# Calculated electron affinity, minimum direct gap and ionisation energy for films with (010) faces

All 7 films with (010) faces in the table were calculated in PySCF with LDA, and the electron affinity, minimum direct gap and ionisation energy given are the resulting values. Before these calculations, all structures had been relaxed using PBEsol.

```
crystal          crystal structure   film  electron affinity (eV)  minimum direct gap (eV)  ionisation energy (eV)
GeSnO4(010)                   Cmmm  6.6 Å                    7.04                     1.17                     8.2
Si2GeN4(010)                P2_1/m  4.4 Å                    5.67                     0.70                     6.3
Ge2SeS(010)                     Cm  9.6 Å                    4.50                     0.74                     5.1
GeSn4Te2S3(010)                R3m  4.2 Å                    3.97                     1.08                     5.0
AlIn2SbAs2(010)               Imm2  8.7 Å                    4.19                     0.71                     4.9
Ge2SnTe2Se(010)                 Cm  6.3 Å                    4.49                     0.60                     4.8
Ge2Sb2Te5(010)                  Cm  6.0 Å                    4.12                     0.50                     4.6
```

The minimum direct gap ranges from 0.50 eV for Ge2Sb2Te5(010) up to 1.17 eV for GeSnO4(010). Crystals with a larger minimum direct gap mostly show a higher ionisation energy as well, with some exceptions. One exception is GeSn4Te2S3(010) against Si2GeN4(010): GeSn4Te2S3(010) has the larger minimum direct gap (1.08 eV against 0.70 eV), yet its ionisation energy is lower, at 5.0 eV compared with 6.3 eV. Averaged over the 3 entries that contain tin, the minimum direct gap comes to 0.95 eV, against 0.66 eV for the remaining crystals.